### Band gaps of crystals of space group Pmm2

Values of band gaps for 10 crystals of space group Pmm2 are given below. They were calculated with VASP at the LAK level. The crystal structures were relaxed beforehand with PBE. The atomic mass column is taken from the formula. It was not calculated.

```
crystal    mean atomic mass (u)  band gap (eV)
W5MoN6                     91.6           0.00
IrMo3                     120.0           0.00
VPtIrRe                   156.1           0.00
FeCoPd2                    81.9           0.00
VGeSnC                     63.6           0.00
WSnO5                      54.6           1.34
Sr2ScTaO6                  49.7           2.10
BaTi2PbO6                  53.6           2.70
SrTi2PbO6                  48.7           2.83
CaTi2PbO6                  43.9           2.95
```

Crystals with a higher mean atomic mass mostly have a smaller band gap. An exception: BaTi2PbO6 has a higher mean atomic mass than Sr2ScTaO6 (53.6 u against 49.7 u), yet its band gap of 2.70 eV is larger than the 2.10 eV of Sr2ScTaO6.

The band gap drops at each step down the group in the series CaTi2PbO6 2.95 eV, SrTi2PbO6 2.83 eV, BaTi2PbO6 2.70 eV. With 54.6 u and 53.6 u, the mean atomic masses of WSnO5 and BaTi2PbO6 nearly match. Their band gaps, 1.34 eV and 2.70 eV, do not. Not all of these crystals are known to be makeable. The calculations do not settle this, and some exist only on paper.